Table of effective hole mass and minimum direct gap for crystals that contain germanium

Calculations with WC in GPAW gave effective hole mass and minimum direct gap for 6 crystals that contain germanium, as tabulated below. All structures had been relaxed with PBE before these calculations.

| crystal | structure | hole mass (mₑ) | minimum direct gap (eV) |
|---|---|---|---|
| MgGeO3 | C2/m | 2.93 | 2.640 |
| HfAl2GeO6 | P4/mmm | 2.17 | 2.407 |
| HfSi2GeO8 | P2/m | 1.55 | 1.839 |
| ZrSi2GeO8 | P2/m | 1.60 | 1.386 |
| ZnGeCl6 | R-3 | 0.92 | 1.349 |
| Ge3TeSeS | P3m1 | 0.29 | 0.578 |

- Effective hole mass generally follows minimum direct gap: crystals whose minimum direct gap is larger mostly have a larger effective hole mass.
- An exception: HfSi2GeO8 has a minimum direct gap of 1.839 eV against 1.386 eV for ZrSi2GeO8, so the larger value, but an effective hole mass of 1.55 mₑ against 1.60 mₑ, which is smaller.
- At the top of the effective hole mass range is MgGeO3 with 2.93 mₑ. At the bottom is Ge3TeSeS with 0.29 mₑ.